Table of elastic constant C13 and band gap for crystals that contain bromine

Listed below are the elastic constant C13 and band gap of 7 crystals that contain bromine. All values were calculated with PBEsol in the unnamed plane-wave code.

```json
[
  {"crystal": "LiNbBr3 (P6_3/mmc)", "C13 (GPa)": 11, "band gap (eV)": 0.00},
  {"crystal": "Cs2AuPBr6 (P4/mmm)", "C13 (GPa)": 15, "band gap (eV)": 0.00},
  {"crystal": "PdSnBr6 (R-3)", "C13 (GPa)": 19, "band gap (eV)": 0.00},
  {"crystal": "BaBr2 (P-62m)", "C13 (GPa)": 23, "band gap (eV)": 3.67},
  {"crystal": "MgPb2Br6 (P-31m)", "C13 (GPa)": 28, "band gap (eV)": 2.14},
  {"crystal": "LaSc2S4Br (P4/mmm)", "C13 (GPa)": 36, "band gap (eV)": 0.68},
  {"crystal": "Ca2AuBrO2 (R-3m)", "C13 (GPa)": 37, "band gap (eV)": 2.77}
]
```

In general, the elastic constant C13 is higher for crystals whose band gap is larger. Against this tendency, BaBr2 has a larger band gap than LaSc2S4Br (3.67 eV and 0.68 eV) and still a lower elastic constant C13 (23 GPa and 36 GPa).